Calculated values of surface energy and mean nearest-neighbour distance across films with (10-10) faces that contain tellurium

Below we give the surface energy and mean nearest-neighbour distance for 7 films with (10-10) faces that contain tellurium, as calculated with SevenNet-0 in SevenNet.

```
crystal          crystal structure    film  surface energy (J/m²)  mean nearest-neighbour distance (Å)
TlBiTe2(10-10)                R-3m   4.0 Å                  0.246                                3.086
Sn3Te2Se(10-10)              P-3m1  11.3 Å                  0.212                                2.962
GeTe(10-10)              NiAs type  11.0 Å                  0.211                                2.910
CdTe(10-10)               wurtzite   8.1 Å                  0.151                                2.790
MgTe(10-10)               wurtzite  11.9 Å                  0.281                                2.764
PdTe2(10-10)             CdI2 type  10.6 Å                  0.153                                2.677
IrTe2(10-10)             CdI2 type  10.2 Å                  0.367                                2.630
```

No systematic connection between mean nearest-neighbour distance and surface energy appears in these data.